Calculated values of the density, band gap and volume per atom follow for 8 crystals of space group Fddd. The method is PBEsol, and the program is GPAW. The mean atomic mass requires no calculation beyond the formula. Calculated with PBEsol, band gaps usually come out smaller than measured.

\begin{tabular}{lrrrr}
\hline
crystal & density (g/cm³) & mean atomic mass (u) & band gap (eV) & volume per atom (Å³) \\
\hline
ZrSi2 & 5.0 & 49 & 0.0 & 16.205 \\
Al2Co & 4.6 & 38 & 0.0 & 13.608 \\
Na2Pd3Se4 & 5.7 & 76 & 0.4 & 21.942 \\
K2Pd3Se4 & 5.3 & 79 & 0.7 & 24.697 \\
Rb2Pd3Se4 & 5.7 & 90 & 0.9 & 26.282 \\
Cs2Pd3Se4 & 5.9 & 100 & 1.0 & 28.230 \\
Cs2NaTaS4 & 3.6 & 75 & 2.8 & 34.585 \\
Na2SO4 & 2.7 & 20 & 5.1 & 12.692 \\
\hline
\end{tabular}

Crystals with a higher mean atomic mass mostly have a larger volume per atom as well. Compare K2Pd3Se4 with Cs2NaTaS4: the mean atomic mass is 79 u and 75 u, so K2Pd3Se4 has the higher mean atomic mass. The volume per atom of K2Pd3Se4 (24.697 Å³) is nevertheless smaller than that of Cs2NaTaS4 (34.585 Å³). Na2Pd3Se4 and Cs2NaTaS4 have nearly the same mean atomic mass (76 u and 75 u) but clearly different values of volume per atom (21.942 Å³ and 34.585 Å³).